Table of volume per atom and density of states near the Fermi level for crystals of four elements

We calculated the volume per atom and density of states near the Fermi level of 8 crystals of four elements. The method was PBEsol+U, and the program was VASP 6.6.1. The results are in the table.

```json
[
  {"crystal": "La2AlRuO6", "structure": "Fm-3m", "volume per atom (Å³)": 11.338, "DOS within 0.2 eV of the Fermi level (states/eV per atom)": 0.43},
  {"crystal": "AlRuBi2O6", "structure": "P4/mmm", "volume per atom (Å³)": 11.338, "DOS within 0.2 eV of the Fermi level (states/eV per atom)": 0.37},
  {"crystal": "TiAlBi2O6", "structure": "P4/mmm", "volume per atom (Å³)": 11.465, "DOS within 0.2 eV of the Fermi level (states/eV per atom)": 0.27},
  {"crystal": "AlIrBi2O6", "structure": "P4/mmm", "volume per atom (Å³)": 11.544, "DOS within 0.2 eV of the Fermi level (states/eV per atom)": 0.27},
  {"crystal": "Sr2ScVO6", "structure": "P4/mmm", "volume per atom (Å³)": 12.360, "DOS within 0.2 eV of the Fermi level (states/eV per atom)": 0.11},
  {"crystal": "CaY2CrO6", "structure": "R-3", "volume per atom (Å³)": 12.575, "DOS within 0.2 eV of the Fermi level (states/eV per atom)": 0.48},
  {"crystal": "CaLa2CrO6", "structure": "R-3", "volume per atom (Å³)": 12.993, "DOS within 0.2 eV of the Fermi level (states/eV per atom)": 0.48},
  {"crystal": "Ba2FePbO6", "structure": "Fm-3m", "volume per atom (Å³)": 13.802, "DOS within 0.2 eV of the Fermi level (states/eV per atom)": 0.16}
]
```

Volume per atom and density of states near the Fermi level showed no clear relation in this table.